Calculated values of density of states near the Fermi level and work function across films with (100) faces

Each row of the table corresponds to one of 10 films with (100) faces and gives its density of states near the Fermi level and work function. The values were calculated with PBEsol using VASP 6.6.1. The calculations start from crystal structures that had previously been relaxed with PBE.

| crystal | crystal structure | film | DOS within 0.2 eV of the Fermi level (states/eV per atom) | work function (eV) |
|---|---|---|---|---|
| Ag3Pd(100) | – | 10 Å, Pd at the surface | 0.3 | 4.6 |
| NbWSi4(100) | C2/m | 16.1 Å | 0.5 | 4.3 |
| ZrNiGe2(100) | Pmn2_1 | 5.9 Å | 0.6 | 4.2 |
| CaN2(100) | I4/mmm | 5.4 Å | 0.6 | 2.6 |
| FeCoB2(100) | Pmn2_1 | 9.0 Å | 0.6 | 5.1 |
| TiPtSiGe(100) | Pmn2_1 | 5.4 Å | 0.7 | 4.6 |
| Re2SiGe(100) | P2_1 | 14.6 Å | 0.7 | 4.6 |
| Nb3Ga2(100) | P4/mbm | 10.4 Å | 0.8 | 4.3 |
| TiNbSi2(100) | Immm | 5.4 Å | 0.9 | 4.2 |
| HfCoNiSi2(100) | I-4m2 | 5.6 Å | 1.0 | 4.7 |

The work function is largest for FeCoB2(100), with 5.1 eV, and smallest for CaN2(100), with 2.6 eV. No clear trend connects the work function with the density of states near the Fermi level here.